Computed mean nearest-neighbour distance and density across crystals of space group Pmm2 that contain carbon

Set: 6 crystals of space group Pmm2 that contain carbon. Quantities: mean nearest-neighbour distance and density. Source: rSCAN calculations in VASP. Mean atomic mass is a property of the formula, not an output of the calculations.

| crystal | mean nearest-neighbour distance (Å) | mean atomic mass (u) | density (g/cm³) |
|---|---|---|---|
| Si7C | 2.13 | 26.08 | 2.5 |
| MgGeCS | 2.10 | 35.25 | 3.5 |
| MgGeSeC | 2.15 | 46.98 | 4.3 |
| V3GeSnC3 | 2.03 | 47.52 | 5.4 |
| Nb3GeSnC3 | 2.16 | 63.26 | 6.2 |
| GeSnPb3C3 | 2.33 | 106.12 | 8.4 |

The density rises with the mean atomic mass in every single step of the sorted table. Calculations of this kind do not show whether all of these crystals can be made. Some of them exist only on paper.